Calculated volume per atom, formation energy and lattice parameter c (method MACE-MPA-0, code MACE 0.3.16) are tabulated for 6 crystals of space group P4_12_12 that contain oxygen. The mean atomic mass is not a result of the calculations. It follows from the formula.

| crystal | volume per atom (Å³) | formation energy (eV/atom) | mean atomic mass (u) | c (Å) |
|---|---|---|---|---|
| CO2 | 8.0 | -1.005 | 14.67 | 5.733 |
| LiAlO2 | 10.9 | -2.871 | 16.48 | 6.352 |
| LiGaO2 | 11.7 | -2.155 | 27.17 | 6.462 |
| LiScO2 | 13.3 | -2.974 | 20.97 | 6.592 |
| SiO2 | 15.5 | -2.982 | 20.03 | 7.144 |
| GeO2 | 16.1 | -1.793 | 34.88 | 7.337 |

GeO2 marks the upper end of the lattice parameter c range with 7.337 Å, and CO2 the lower end with 5.733 Å. Ordered by volume per atom, the crystals fall in exactly the same sequence as when ordered by lattice parameter c. Replacing one element by the next one down its group raises the lattice parameter c each time: CO2 5.733 Å, SiO2 7.144 Å, GeO2 7.337 Å.